**Crystals that contain nitrogen and their minimum optical phonon frequency, minimum direct gap and formation energy**

The minimum optical phonon frequency, minimum direct gap and formation energy in this table came from PBEsol calculations run in the unnamed plane-wave code, one for each of the 6 crystals that contain nitrogen.

\begin{tabular}{lrrr}
\hline
crystal & min. optical phonon at Γ (cm⁻¹) & minimum direct gap (eV) & formation energy (eV/atom) \\
\hline
Y3Sc4InN8 (Pmmm) & -92.63 & 0.182 & -1.621 \\
Al2In3N5 (I-4m2) & 85.61 & 0.498 & -0.515 \\
TaZn2N3 (C2/m) & -69.76 & 0.992 & -0.403 \\
HfGe2N4 (R3m) & 86.65 & 1.040 & -0.480 \\
YAl4N5 (C2/m) & 180.08 & 2.322 & -1.292 \\
AlN (NiAs type) & 198.28 & 5.060 & -1.205 \\
\hline
\end{tabular}

Here minimum direct gap did not follow formation energy in either direction in any clear way.

In the table we put up, a negative frequency stood for an imaginary one, and that meant the structure was not stable in this form.